For 14 crystals that contain yttrium, we calculated the elastic constant C33 and mean nearest-neighbour distance with PET-OMat-S, using UPET, and gathered the results in the table. Mean atomic masses need no calculations of this kind, since the formula fixes them.

```json
[
  {"crystal": "YCd4PO4 (P4/mmm)", "mean atomic mass (u)": 63.35, "C33 (GPa)": 125.92, "mean nearest-neighbour distance (Å)": 2.347},
  {"crystal": "YMgBiSb (P4/nmm)", "mean atomic mass (u)": 110.99, "C33 (GPa)": 70.42, "mean nearest-neighbour distance (Å)": 3.111},
  {"crystal": "YScAlN3 (P3m1)", "mean atomic mass (u)": 33.81, "C33 (GPa)": 400.12, "mean nearest-neighbour distance (Å)": 2.228},
  {"crystal": "Y3AlInN5 (R3m)", "mean atomic mass (u)": 47.86, "C33 (GPa)": 308.23, "mean nearest-neighbour distance (Å)": 2.339},
  {"crystal": "Y4MnFe3Si4 (P-4m2)", "mean atomic mass (u)": 57.54, "C33 (GPa)": 93.19, "mean nearest-neighbour distance (Å)": 2.547},
  {"crystal": "Y3Si2I (P-3m1)", "mean atomic mass (u)": 74.96, "C33 (GPa)": 62.53, "mean nearest-neighbour distance (Å)": 2.921},
  {"crystal": "YCoAgB2 (I-4m2)", "mean atomic mass (u)": 55.47, "C33 (GPa)": 266.02, "mean nearest-neighbour distance (Å)": 2.190},
  {"crystal": "YSi2 (P6/mmm)", "mean atomic mass (u)": 48.36, "C33 (GPa)": 107.34, "mean nearest-neighbour distance (Å)": 2.609},
  {"crystal": "YAl2InN4 (P-42m)", "mean atomic mass (u)": 39.21, "C33 (GPa)": 203.95, "mean nearest-neighbour distance (Å)": 2.014},
  {"crystal": "Y3Sc2AlN6 (P3m1)", "mean atomic mass (u)": 38.97, "C33 (GPa)": 365.74, "mean nearest-neighbour distance (Å)": 2.305},
  {"crystal": "Y3Al2InN6 (P31m)", "mean atomic mass (u)": 43.30, "C33 (GPa)": 168.52, "mean nearest-neighbour distance (Å)": 2.041},
  {"crystal": "Y2AlN3 (P-3m1)", "mean atomic mass (u)": 41.14, "C33 (GPa)": 356.26, "mean nearest-neighbour distance (Å)": 2.300},
  {"crystal": "Y6AlGaC2 (P4/mmm)", "mean atomic mass (u)": 65.42, "C33 (GPa)": 173.99, "mean nearest-neighbour distance (Å)": 2.635},
  {"crystal": "Y4GaN5 (R3m)", "mean atomic mass (u)": 49.54, "C33 (GPa)": 200.59, "mean nearest-neighbour distance (Å)": 2.186}
]
```

No crystal in the table exceeds the elastic constant C33 of YScAlN3, at 400.12 GPa, and none falls below that of Y3Si2I, at 62.53 GPa. Crystals with a higher elastic constant C33 tend to have a lower mean atomic mass, though not in every case. The trend does not hold for YCoAgB2 and Y3Al2InN6. With 266.02 GPa against 168.52 GPa, YCoAgB2 is the one whose elastic constant C33 is higher, but its mean atomic mass is higher (55.47 u against 43.30 u). Split the table in two. The 7 crystals that contain nitrogen average 286.20 GPa in elastic constant C33, the others 128.49 GPa.